Below you will find 7 point defects in crystals that contain oxygen. Their maximum gap near the Fermi level and change in volume per atom were calculated with r2SCAN, and the unnamed code was the program used.

```
crystal   crystal structure                      defect  max. gap near the Fermi level (eV)  change in volume (%)
Sc6TeO12                R-3  In-doped, cell of 38 atoms                                4.12                   0.8
Sr2GeO4                Ama2   Y-doped, cell of 28 atoms                                2.25                   0.6
Cd2SnO4                Pbam  Ge-doped, cell of 28 atoms                                1.17                  -2.4
SrTiO3               I4/mcm                    12.5% Bi                                2.51                   0.7
GaAgO2                 R-3m                    7.69% Hg                                0.77                   0.8
GeO2                 P3_121  Li-doped, cell of 27 atoms                                2.24                   1.2
Bi2O3                  P31c                    6.25% Cd                                2.33                  -0.4
```

Comparing change in volume per atom and maximum gap near the Fermi level in this table, no clear relation between the two appears.